### Computed defect formation energy, density of states near the Fermi level, maximum shift of a host atom and outward shift of the neighbours for a set of point defects in crystals that contain tin

The table below lists the defect formation energy, density of states near the Fermi level, maximum shift of a host atom and outward shift of the neighbours of 8 point defects in crystals that contain tin, all calculated with r2SCAN in the unnamed plane-wave code.

| crystal | crystal structure | defect | defect formation energy (eV) | DOS within 0.4 eV of the Fermi level (states/eV per atom) | max. shift of a host atom (Å) | mean outward shift of neighbours (Å) |
|---|---|---|---|---|---|---|
| Si2Ge7Sn | R3m | Sn vacancy, cell of 39 atoms | 2.2 | 0.2 | 0.5 | -0.4 |
| SiGe2Sn | Pm | Sn vacancy (site 1 of 3), cell of 23 atoms | 2.5 | 0.2 | 0.5 | -0.3 |
| La2Ni2Sn | P4/mbm | La vacancy, cell of 29 atoms | 3.4 | 0.7 | 0.3 | -0.1 |
| TaSn2 | I4/mcm | Ta-on-Sn antisite, cell of 24 atoms | 0.9 | 0.5 | 0.3 | -0.1 |
| Si5GeSnPb | Cm | Sn-on-Si antisite (site 3 of 3), cell of 32 atoms | 0.1 | 0.1 | 0.2 | 0.2 |
| CuSn | NiAs type | Cu vacancy, cell of 31 atoms | 0.5 | 0.3 | 0.1 | -0.1 |
| InAg6Sn | P4/mmm | Ag vacancy (site 1 of 2), cell of 31 atoms | 0.5 | 0.3 | 0.1 | 0.0 |
| Sn4TeSe2S5 | Cm | Se-on-S antisite (site 3 of 4), cell of 24 atoms | 0.2 | 0.1 | 0.0 | 0.0 |

The defect formation energy spans a range from 0.1 eV for the Sn-on-Si antisite in Si5GeSnPb to 3.4 eV for the La vacancy in La2Ni2Sn. The outward shift of the neighbours and the defect formation energy broadly run against each other: where the outward shift of the neighbours is larger, the defect formation energy is usually lower. One exception is the La vacancy in La2Ni2Sn: its outward shift of the neighbours of -0.1 Å is larger than that of the Sn vacancy in Si2Ge7Sn (-0.4 Å), but its defect formation energy, 3.4 eV, is higher than the 2.2 eV of the Sn vacancy in Si2Ge7Sn. The defects are neutral, and their energies refer to atoms exchanged with the pure elements.